For 9 crystals of space group R-3m, the elastic constant C12, formation energy and elastic constant C13 have been calculated with PET-OMat-S, using UPET 0.3.1. The results are collected in the table below. The mean atomic mass listed in the table is not a result of the calculations but follows directly from the chemical formula.

| crystal | C12 (GPa) | formation energy (eV/atom) | C13 (GPa) | mean atomic mass (u) |
|---|---|---|---|---|
| SrCN2 | 373 | -0.946 | 71.39 | 32 |
| ZrSi5N8 | 111 | -0.867 | 103.68 | 25 |
| ScNbC2 | 108 | -0.624 | 121.19 | 40 |
| NbMoN2 | 296 | -0.509 | 273.38 | 54 |
| Pb8Te4SeS3 | 25 | -0.467 | 31.30 | 146 |
| VSnN2 | 95 | -0.147 | 43.69 | 49 |
| GeBi2Te2Se2 | 37 | -0.048 | 39.39 | 129 |
| In2Fe3 | 86 | 0.109 | 39.56 | 79 |
| In2FeCu4Mo | 97 | 0.273 | 83.91 | 79 |

The elastic constant C12 ranges from 25 GPa for Pb8Te4SeS3 to 373 GPa for SrCN2. On the whole, elastic constant C12 and mean atomic mass move in opposite directions across the table, although individual crystals depart from this. The comparison of NbMoN2 with ScNbC2 runs against this tendency. Although the elastic constant C12 of NbMoN2 is higher, at 296 GPa compared with 108 GPa, its mean atomic mass of 54 u is higher than the 40 u of ScNbC2. For the 4 entries that contain nitrogen, the mean elastic constant C12 amounts to 219 GPa, as against 71 GPa for the remainder.